For 8 crystals that contain aluminium we computed the formation energy, Poisson's ratio and bulk modulus with PET-MAD-S 1.6 in UPET, and the results are collected in the table. The mean atomic mass in the table is not a result of the calculations but follows directly from the formula.

| crystal | formation energy (eV/atom) | Poisson's ratio | mean atomic mass (u) | bulk modulus (GPa) |
|---|---|---|---|---|
| Zn2AlAgSeS3 (Cm) | −0.92 | 0.336 | 55.1 | 66.41 |
| Al2CuPt (P3m1) | −0.28 | 0.325 | 78.1 | 123.73 |
| HfZn3AlGa2 (C2/c) | −0.17 | 0.265 | 77.3 | 85.66 |
| AlGa2AsN2 (C222_1) | −0.50 | 0.260 | 44.9 | 132.76 |
| Al2Ga2InAs5 (Cm) | −0.49 | 0.257 | 68.3 | 63.78 |
| Al4AsP3 (Pmm2) | −0.70 | 0.250 | 34.5 | 76.23 |
| Sc2AlGaN4 (Cm) | −1.46 | 0.222 | 30.3 | 209.82 |
| Sc3Al2N5 (Immm) | −1.86 | 0.190 | 25.9 | 216.37 |

Among these crystals, Sc3Al2N5 has the lowest Poisson's ratio, 0.190, while Zn2AlAgSeS3 has the highest Poisson's ratio, 0.336. If you compare two crystals from the table, the one with the higher mean atomic mass usually also has the higher Poisson's ratio. Compare HfZn3AlGa2 with Zn2AlAgSeS3. Although HfZn3AlGa2 has a higher mean atomic mass (77.3 u versus 55.1 u), its Poisson's ratio is lower (0.265 versus 0.336). If we split the table into the 3 crystals that contain nitrogen and the rest, the mean Poisson's ratio comes out at 0.224 and 0.287 respectively.